## The density of states at the Fermi level and density of crystals that contain oxygen

Calculations with PBE in the unnamed code supplied the density of states at the Fermi level and density for the 14 crystals that contain oxygen listed here. The mean atomic mass is included for reference. It depends only on the formula and not on any calculation.

| crystal | mean atomic mass (u) | DOS at the Fermi level (states/eV per atom) | density (g/cm³) |
|---|---|---|---|
| Hf3O (R-3c) | 138 | 0.263 | 13.151 |
| TaO2 (rutile) | 71 | 0.414 | 9.849 |
| HfRuPb2O6 (P4mm) | 79 | 0.305 | 9.624 |
| HfNbPb2O6 (P4mm) | 78 | 0.540 | 9.135 |
| Ag2O (CdI2 type) | 77 | 0.695 | 8.730 |
| Ru2O3 (C2/c) | 50 | 0.268 | 7.824 |
| La2AlRuO6 (P4/mmm) | 50 | 0.291 | 7.033 |
| Sr2SnPbO6 (P4/mmm) | 60 | 0.044 | 6.705 |
| Sr2NbPbO6 (P4/mmm) | 57 | 0.087 | 6.248 |
| NbMoO4 (Cmmm) | 42 | 0.571 | 6.046 |
| NbO2 (P4_2/mnm) | 42 | 0.526 | 5.771 |
| BaCaRuO4 (I4mm) | 49 | 0.511 | 5.769 |
| ZnGeO3 (Cm) | 37 | 0.024 | 5.404 |
| VO2 (fluorite) | 28 | 0.646 | 5.149 |

The mean atomic mass does not appear to follow the density of states at the Fermi level in any recognisable way here. Similar densities of states at the Fermi level of 0.263 states/eV per atom and 0.268 states/eV per atom conceal a clear difference in mean atomic mass between Hf3O and Ru2O3: 138 u compared with 50 u.